Here are calculated maximum gap near the Fermi level, distance to the site's neighbours and change in volume per atom for 11 point defects in crystals that contain carbon. The calculations were done with PBEsol in VASP.

| crystal | crystal structure | defect | max. gap near the Fermi level (eV) | mean distance to neighbours (Å) | change in volume (%) |
|---|---|---|---|---|---|
| Ag2CO3 | P2_1/m | Pb-doped, cell of 36 atoms | 0.7 | 2.4242 | 2.59 |
| Si2GeC | I-42d | P-doped, cell of 32 atoms | 0.2 | 2.3263 | −1.19 |
| HfSiC2 | R3m | In-doped, cell of 28 atoms | 1.3 | 2.2872 | 2.76 |
| MgAl2C2 | P-3m1 | Sn-doped, cell of 30 atoms | 1.6 | 2.2091 | 3.20 |
| Si5SnC6 | R3 | 20% Sb | 1.8 | 2.1257 | 8.55 |
| SiC | wurtzite | Ga-doped, cell of 36 atoms | 2.1 | 1.9963 | 1.04 |
| TiSi5C6 | P3m1 | 16.7% N | 0.6 | 1.9237 | −1.37 |
| SiC5 | P3m1 | As-doped, +0.75% biaxial strain in the (0001) plane, cell of 54 atoms | 0.7 | 1.9049 | 1.69 |
| Si5PbC6 | Cm | P-doped, cell of 24 atoms | 0.4 | 1.8805 | −0.74 |
| C | R-3m | 6.25% P, +0.5% biaxial strain in the (111) plane | 3.1 | 1.6780 | 4.41 |
| NaCNO | R3m | P-doped, cell of 32 atoms | 3.3 | 1.5850 | 5.88 |

The largest maximum gap near the Fermi level in the table belongs to P-doped NaCNO (3.3 eV), the smallest to P-doped Si2GeC (0.2 eV). Sorting by maximum gap near the Fermi level puts the crystals roughly, but not exactly, in order of rising change in volume per atom.

One exception is Ga-doped SiC: its maximum gap near the Fermi level is larger than that of In-doped HfSiC2 (2.1 eV against 1.3 eV), yet its change in volume per atom is smaller (1.04 % against 2.76 %). For the crystals that contain silicon, 7 in all, the maximum gap near the Fermi level averages 1.0 eV. For the remaining ones it averages 2.2 eV.